This table holds the elastic constant C33, elastic constant C44 and longitudinal speed of sound of 11 crystals of space group I4/mmm, calculated with PET-MAD-S 1.6 in UPET.

```
crystal	C33 (GPa)	C44 (GPa)	longitudinal speed of sound (km/s)
Ti3VC4	520.9	146.7	9.64
ZrHf3N4	517.8	88.6	5.74
TaPd8	223.0	80.8	4.46
Nb4CN2	380.9	83.3	6.81
Ta3NbRu4	247.7	42.4	4.42
LiHfGe	144.8	54.1	4.43
Ca2As	121.9	31.7	5.29
Ti4CN2	382.3	136.9	8.81
YPd2Si2	203.9	77.2	5.40
ZnCd2N2	222.0	27.0	4.79
Hf2TiC3	483.8	162.3	6.64
```

On the whole, the elastic constant C33 is higher where the elastic constant C44 is higher. I note LiHfGe against ZnCd2N2 as an exception: the elastic constant C44 is 54.1 GPa vs. 27.0 GPa, so the elastic constant C44 of LiHfGe is higher, while its elastic constant C33, 144.8 GPa, is lower than the 222.0 GPa I get for ZnCd2N2. Mean elastic constant C44: 148.6 GPa for the 3 crystals that contain titanium, 60.6 GPa for the others. Hf2TiC3 has the highest elastic constant C44 in the table, 162.3 GPa, and ZnCd2N2 has the lowest elastic constant C44, 27.0 GPa.